The data cover 13 crystals of space group P-3m1. For each one the table gives the elastic constant C13, maximum zone-centre phonon frequency without LO shift and elastic constant C44. We calculated them with PET-MAD-S 1.6, using UPET 0.3.1.

| crystal | C13 (GPa) | max. phonon at Γ, no LO shift (cm⁻¹) | C44 (GPa) |
|---|---|---|---|
| Nb3Mo3C2N4 | 208 | 584.8 | 218 |
| ZnIr2Si2 | 156 | 350.6 | 72 |
| Hf3TaNb2C6 | 155 | 691.9 | 204 |
| TiV2C3 | 144 | 696.4 | 199 |
| InCu2Au | 99 | 211.9 | 55 |
| AlCu2Ru | 82 | 318.7 | 60 |
| La2CdPd4Pb | 60 | 144.3 | 25 |
| AuSn2Bi | 54 | 130.0 | 21 |
| CaAg2S2 | 45 | 245.5 | 23 |
| InAuSn2 | 33 | 137.9 | 13 |
| Mg3P2 | 31 | 345.6 | 35 |
| Ba2MgBr6 | 22 | 303.6 | 15 |
| Cs2NaI3 | 10 | 122.3 | 9 |

As a rule of thumb, a higher elastic constant C44 comes with a higher maximum zone-centre phonon frequency without LO shift in this table. Some crystals do not follow it. The trend does not hold for La2CdPd4Pb and Ba2MgBr6. Elastic constant C44: 25 GPa for La2CdPd4Pb, 15 GPa for Ba2MgBr6. Maximum zone-centre phonon frequency without LO shift: 144.3 cm⁻¹ for La2CdPd4Pb, 303.6 cm⁻¹ for Ba2MgBr6. So La2CdPd4Pb has the higher elastic constant C44, but its maximum zone-centre phonon frequency without LO shift is lower. Mean maximum zone-centre phonon frequency without LO shift: 657.7 cm⁻¹ for the 3 crystals that contain carbon, 231.0 cm⁻¹ for the others.